### Density, degree of spin polarisation near the Fermi level and net spin moment per atom: crystals of space group P2/m

We calculated the density, degree of spin polarisation near the Fermi level and net spin moment per atom of 9 crystals of space group P2/m with PBE, using VASP. The table collects the results.

```
crystal    density (g/cm³)  degree of spin polarisation (%)  net moment per atom (μB)
FeMo3N4               8.45                              1.6                       0.3
MnCo3                 8.37                             49.2                       2.1
NaFe2S4               3.35                             95.1                       0.4
ZnGaFe6               8.01                             15.4                       1.7
MnCrB8                4.39                             32.1                       0.1
CrAgWS4               5.46                             40.6                       0.2
Li2ScVO4              3.73                            100.0                       0.2
Li4FeCuO4             3.63                             98.8                       0.3
Fe2CoCu               8.39                             56.2                       1.7
```

The density ranges from 3.35 g/cm³ for NaFe2S4 up to 8.45 g/cm³ for FeMo3N4. Crystals with a higher degree of spin polarisation near the Fermi level mostly have a lower density. Fe2CoCu and MnCrB8 go against this. Fe2CoCu has the higher degree of spin polarisation near the Fermi level, 56.2 % to 32.1 %, while its density of 8.39 g/cm³ is higher than the 4.39 g/cm³ of MnCrB8. PBE usually gives volumes slightly larger than measured, and so densities slightly too low.